### Calculated distance to the site's neighbours, substitution energy and change in volume per atom of fluorine-doped crystals that contain oxygen

The following table lists 10 fluorine-doped crystals that contain oxygen together with their distance to the site's neighbours, substitution energy and change in volume per atom, values that were obtained from SevenNet-l3i5 calculations carried out in SevenNet 0.13.0.

```
crystal	crystal structure	defect	mean distance to neighbours (Å)	substitution energy (eV)	change in volume (%)
Ba2IrO4	I4/mmm	F-doped, cell of 35 atoms	2.3308	-1.550	0.67
LiO	P6_3/mmc	F-doped, cell of 32 atoms	1.9560	-2.147	3.81
La2O3	P-3m1	F-doped, cell of 30 atoms	2.5143	-0.211	0.26
ZrTiPb2O6	Pmm2	F-doped, cell of 30 atoms	2.1364	-0.926	1.18
GdTaO4	C2/c	F-doped, cell of 24 atoms	2.1079	1.016	1.41
SiO2	C2	F-doped, cell of 24 atoms	2.0844	2.216	0.53
GaInCdO4	Imma	F-doped, cell of 28 atoms	2.3353	-0.625	1.10
Li2PdP2O7	Imma	F-doped, cell of 24 atoms	1.8090	0.724	2.17
La2BiO2	I4/mmm	F-doped, cell of 25 atoms	2.5199	-0.478	-0.43
LuGaIn2O6	R3	F-doped, cell of 40 atoms	2.3354	-0.388	1.11
```

The change in volume per atom and the distance to the site's neighbours tend to run in opposite directions here: a larger change in volume per atom usually goes together with a smaller distance to the site's neighbours. F-doped LuGaIn2O6 runs against this tendency: its change in volume per atom of 1.11 % is larger than that of F-doped SiO2 (0.53 %), yet its distance to the site's neighbours, 2.3354 Å, is larger than the 2.0844 Å found for F-doped SiO2. Within this set, F-doped LiO has the largest change in volume per atom, at 3.81 %, whereas F-doped La2BiO2 has the smallest change in volume per atom, at −0.43 %. All defects are treated as neutral, with their energies given for the exchange of atoms with the pure elements.